### Crystals of space group I-4, calculated band gaps

Calculated values (HSE06@PBE, GPAW 26.7.0) of the band gaps are tabulated for 13 crystals of space group I-4. The crystal structures had been relaxed beforehand with PBEsol. Mean atomic masses are taken from the formulas, not from the calculations.

```
crystal,mean atomic mass (u),band gap (eV)
BaSrNbBiO6,62.28,3.514
CaIn2Se4,83.66,2.248
Si5PbN8,32.83,3.508
GaInCdTe4,115.34,1.620
NaAuRe2O8,60.03,2.657
SrCaAu4O8,74.54,3.276
LiLaW2S8,64.17,1.813
AlAsO4,27.65,6.378
LiH2N,5.74,4.847
AlGaHgS4,60.79,2.881
Zr2HfSiO8,43.08,6.203
ZnAl2Se4,62.18,3.228
ZnIn2Se4,87.27,1.800
```

A higher mean atomic mass tends to go with a smaller band gap, though not in every case. An exception is BaSrNbBiO6: its mean atomic mass is higher than that of NaAuRe2O8 (62.28 u against 60.03 u), yet its band gap is larger (3.514 eV against 2.657 eV). The band gap ranges from 1.620 eV for GaInCdTe4 to 6.378 eV for AlAsO4.